Listed here are 13 point defects in crystals that contain tellurium with their maximum shift of a host atom and outward shift of the neighbours, each obtained from a PBE calculation in VASP.

```
crystal,crystal structure,defect,max. shift of a host atom (Å),mean outward shift of neighbours (Å)
Sn3PbTe4,Pm-3m,"Sn-on-Te antisite (next to 2 Pb and 4 Sn), cell of 32 atoms",0.08,-0.07
CdSn2Te3,P-3m1,"Te-on-Cd antisite, cell of 24 atoms",0.11,0.10
Mg2ZnCdTe4,P3m1,"Zn-on-Cd antisite, cell of 32 atoms",0.14,-0.14
LiInTe2,I-42d,"In vacancy, cell of 31 atoms",0.14,-0.13
Bi2Sb2Te3Se3,–,"Te vacancy (next to 3 Sb), sheet, cell of 19 atoms",0.24,-0.06
Cd2HgTe3,I-4m2,"Hg vacancy, cell of 29 atoms",0.24,-0.24
Cd3TeSeS,Imm2,"Te-on-S antisite, cell of 30 atoms",0.25,0.23
GeSb2Te4,–,"Te vacancy (next to 3 Ge), sheet, cell of 27 atoms",0.29,0.22
Bi3SbTe6,–,"Te vacancy (site 4 of 6), sheet, cell of 19 atoms",0.30,-0.13
Cd6Te2SeS3,P3m1,"Cd vacancy (site 5 of 6), cell of 35 atoms",0.32,-0.03
Zn2CdTe3,Cm,"Cd vacancy (site 2 of 2), cell of 35 atoms",0.33,-0.27
SnSb2Te4,–,"Sn vacancy, sheet, cell of 27 atoms",0.38,-0.12
ZnCd2TeSe2,P3m1,"Se vacancy (next to 3 Cd and 1 Zn), cell of 23 atoms",1.09,-0.09
```

Here, maximum shift of a host atom seems unrelated to outward shift of the neighbours. Ranked by outward shift of the neighbours, the Te-on-S antisite in Cd3TeSeS stands at the top with 0.23 Å and the Cd vacancy in Zn2CdTe3 at the bottom with -0.27 Å.